**Computed distance to the site's neighbours, substitution energy and change in volume per atom of copper-doped crystals**

The table below lists the distance to the site's neighbours, substitution energy and change in volume per atom of 17 copper-doped crystals, calculated with PBEsol in the unnamed code.

| crystal | crystal structure | defect | mean distance to neighbours (Å) | substitution energy (eV) | change in volume (%) |
|---|---|---|---|---|---|
| CoSi | CsCl type | Cu-doped, cell of 32 atoms | 2.488 | -0.10 | 0.007 |
| MgSc | CsCl type | Cu-doped, cell of 32 atoms | 2.899 | -0.08 | -1.883 |
| Co3NiSi3Ge | R3 | Cu-doped, cell of 32 atoms | 2.548 | -0.06 | -0.553 |
| AgAu3 | Cu3Au type | Cu-doped, cell of 32 atoms | 2.834 | 0.15 | -0.846 |
| MnAlFeAu | F-43m | Cu-doped, cell of 32 atoms | 2.500 | 0.22 | -1.467 |
| Zn3HgS4 | P-4m2 | Cu-doped, +1.2% biaxial strain in the (001) plane, cell of 32 atoms | 2.279 | 0.33 | -2.016 |
| Ag | fcc | Cu-doped, cell of 27 atoms | 2.824 | 0.37 | -1.061 |
| Cr3Rh | Pm-3n | Cu-doped, cell of 32 atoms | 2.500 | 0.54 | -0.771 |
| Ta3Au | Pm-3n | Cu-doped, cell of 32 atoms | 2.819 | 0.56 | -0.718 |
| Ta | bcc | Cu-doped, cell of 32 atoms | 2.796 | 0.69 | -0.882 |
| Al3Ni2 | P-3m1 | Cu-doped, cell of 45 atoms | 2.560 | 0.81 | 0.364 |
| Al2GaCo3 | P4/mmm | Cu-doped, cell of 24 atoms | 2.453 | 0.92 | -0.638 |
| AlCo | CsCl type | Cu-doped, cell of 32 atoms | 2.483 | 1.08 | 0.919 |
| Sb | R-3m | Cu-doped, cell of 32 atoms | 2.826 | 1.11 | -2.602 |
| CeMgPd | P-62m | Cu-doped, cell of 27 atoms | 2.977 | 1.44 | -0.215 |
| Cd6Se5S | R3 | Cu-doped, cell of 24 atoms | 2.377 | 1.52 | -2.978 |
| HfSiO4 | I4_1/amd | Cu-doped, cell of 48 atoms | 2.232 | 13.36 | -0.395 |

The change in volume per atom was largest for Cu-doped AlCo (0.919 %) and smallest for Cu-doped Cd6Se5S (-2.978 %). The change in volume per atom and the distance to the site's neighbours appeared unrelated for this set. All defects were neutral, and their energies referred to atoms exchanged with the pure elements.